## Overview of density, volume per atom and Fermi velocity in crystals of two elements

For this table we calculated the density, volume per atom and Fermi velocity of 7 crystals of two elements, using r2SCAN as implemented in VASP 6.6.1. Mean atomic masses are taken from the formulas and are not part of the calculated output.

```
crystal,density (g/cm³),mean atomic mass (u),volume per atom (Å³),mean Fermi velocity (×10⁵ m/s)
RuW3 (P2/m),17.5,163,15.451,4.750
NbW2 (I4/mmm),15.4,154,16.542,8.393
InSb (I-4m2),7.1,118,27.584,12.556
WP (I4_1md),12.3,107,14.493,4.902
Sn2C (antifluorite),6.6,83,20.985,7.895
MoP (I4_1md),7.3,63,14.458,4.219
Fe3Si (Cu3Au type),7.0,49,11.618,4.740
```

The Fermi velocity spans from 4.219 ×10⁵ m/s for MoP up to 12.556 ×10⁵ m/s for InSb. Looking at volume per atom and Fermi velocity side by side, most crystals with a larger volume per atom also show a higher Fermi velocity. One exception is RuW3. Its volume per atom is larger than that of WP (15.451 Å³ against 14.493 Å³), yet its Fermi velocity is lower (4.750 ×10⁵ m/s against 4.902 ×10⁵ m/s).